## Computed heat capacity at 300 K and band gap for crystals that contain magnesium

The table reports heat capacity at 300 K and band gap for 6 crystals that contain magnesium. These values were not measured but calculated, with PBEsol in VASP 6.6.1.

| crystal | structure | isobaric heat capacity at 300 K (J/(K·mol of atoms)) | band gap (eV) |
|---|---|---|---|
| Mg4TlAg3 | Im-3m | 25 | 0.00 |
| MgZn3Te4 | P-43m | 24 | 1.33 |
| MgS | P6_3mc | 22 | 3.33 |
| Mg5Cd | P-62m | 25 | 0.00 |
| MgPd | CsCl type | 24 | 0.00 |
| K4Mg4Sb3P | I4mm | 24 | 1.27 |

An inverse relation between band gap and heat capacity at 300 K is seen: the crystals with a larger band gap mostly show a lower heat capacity at 300 K.